Computed Fermi velocity, formation energy and density of states near the Fermi level across crystals that contain aluminium

This page gives calculated Fermi velocity, formation energy and density of states near the Fermi level for 8 crystals that contain aluminium. The calculations were done in SIESTA 5.4.2 at the PBE level. Unlike the other columns, the mean atomic mass needs no calculation beyond the formula.

| crystal | mean Fermi velocity (×10⁵ m/s) | formation energy (eV/atom) | mean atomic mass (u) | DOS within 0.2 eV of the Fermi level (states/eV per atom) |
|---|---|---|---|---|
| Al3Sn (I4/mmm) | 13.217 | 0.176 | 49.91 | 0.4 |
| AlCu2Ru (P4/mmm) | 3.222 | 0.033 | 63.79 | 0.7 |
| AlNiAg (R3m) | 5.048 | −0.082 | 64.52 | 0.5 |
| TiAlWMo (F-43m) | 2.417 | −0.127 | 88.66 | 1.1 |
| AlP (WC type) | 11.288 | −0.163 | 28.98 | 0.3 |
| AlNiCu2 (Cmmm) | 4.716 | −0.166 | 53.19 | 0.5 |
| AlCuAgPt (F-43m) | 10.712 | −0.317 | 98.37 | 0.3 |
| Al2NiRu (P4/mmm) | 5.204 | −0.690 | 53.43 | 0.4 |

On the whole, the Fermi velocity and the density of states near the Fermi level move in opposite directions: a higher Fermi velocity tends to come with a lower density of states near the Fermi level. Al3Sn and AlCuAgPt go the other way. Although the Fermi velocity of Al3Sn (13.217 ×10⁵ m/s) is higher than that of AlCuAgPt (10.712 ×10⁵ m/s), the density of states near the Fermi level of Al3Sn (0.4 states/eV per atom) is higher than that of AlCuAgPt (0.3 states/eV per atom).